# Defect formation energy and maximum shift of a host atom of carbon interstitials in crystals that contain carbon

The table lists the defect formation energy and maximum shift of a host atom of 14 carbon interstitials in crystals that contain carbon, as calculated with SevenNet-l3i5 in SevenNet 0.13.0.

```
crystal    crystal structure                            defect  defect formation energy (eV)  max. shift of a host atom (Å)
C                    diamond  C interstitial, cell of 55 atoms                          8.93                          0.611
Si5SnC6                 P3m1  C interstitial, cell of 37 atoms                          3.05                          0.615
SiC                   P6_3mc  C interstitial, cell of 73 atoms                          4.48                          0.601
LuYB4C4                 P4/m  C interstitial, cell of 41 atoms                          3.22                          0.735
Zr2W2C3                  R3m  C interstitial, cell of 29 atoms                         -0.26                          0.230
ScTaC2                  R-3m  C interstitial, cell of 29 atoms                          3.28                          0.411
Ta4Nb4CN3               P3m1  C interstitial, cell of 49 atoms                         -1.69                          2.449
Si4GeSnC4                 Cm  C interstitial, cell of 31 atoms                          2.28                          0.505
ZrHf2C3                P-3m1  C interstitial, cell of 25 atoms                          3.40                          0.309
Si3Ge2C                 P3m1  C interstitial, cell of 25 atoms                          0.81                          0.619
K2PdC2                 P-3m1  C interstitial, cell of 31 atoms                          2.93                          1.668
HfC              zinc blende  C interstitial, cell of 33 atoms                          0.94                          0.604
Nb2AlC              P6_3/mmc  C interstitial, cell of 33 atoms                          1.10                          0.118
VSiC2                   P3m1  C interstitial, cell of 33 atoms                          1.31                          0.469
```

For the C interstitial in C, a defect formation energy of 8.93 eV is calculated, which is the highest in the table. The lowest defect formation energy is that of the C interstitial in Ta4Nb4CN3, -1.69 eV. In this table, defect formation energy and maximum shift of a host atom do not appear to be related in any clear way.

All defects are taken as neutral. Their energies are given for atoms exchanged with the pure elements.